The table lists the mean nearest-neighbour distance, bulk modulus and Young's modulus of 12 crystals of space group Imm2. All values were calculated with PET-MAD-S 1.6 in UPET.

```
crystal      mean nearest-neighbour distance (Å)  bulk modulus (GPa)  Young's modulus (GPa)
Hf2Ta2WC5                                  2.229              257.99                  311.7
Ge2SnC3                                    2.007              163.05                  300.5
Al5As2P3                                   2.388               74.00                  111.1
NbMoN2                                     2.194              232.79                  364.1
Ti2VCN2                                    2.090              266.05                  385.2
Mg2Hg3Te4Se                                2.754               38.80                   33.7
AlIn2AsN2                                  2.080              109.26                  119.8
Zn3Be2Te4Se                                2.505               52.73                   78.6
ZnHg2Te3                                   2.713               41.96                   42.4
ZnAg3                                      2.790               87.08                   84.7
Zn2HgTe2Se                                 2.605               47.34                   55.8
VMoN2                                      2.116              277.97                  449.3
```

The mean nearest-neighbour distance of ZnAg3 is 2.790 Å, the largest in the table. The mean nearest-neighbour distance of Ge2SnC3 is 2.007 Å, the smallest. Crystals with a higher Young's modulus mostly have a smaller mean nearest-neighbour distance. There are exceptions. NbMoN2 and AlIn2AsN2 go against this tendency. The Young's modulus of NbMoN2 is higher, 364.1 GPa against 119.8 GPa. Yet its mean nearest-neighbour distance is larger, 2.194 Å against 2.080 Å.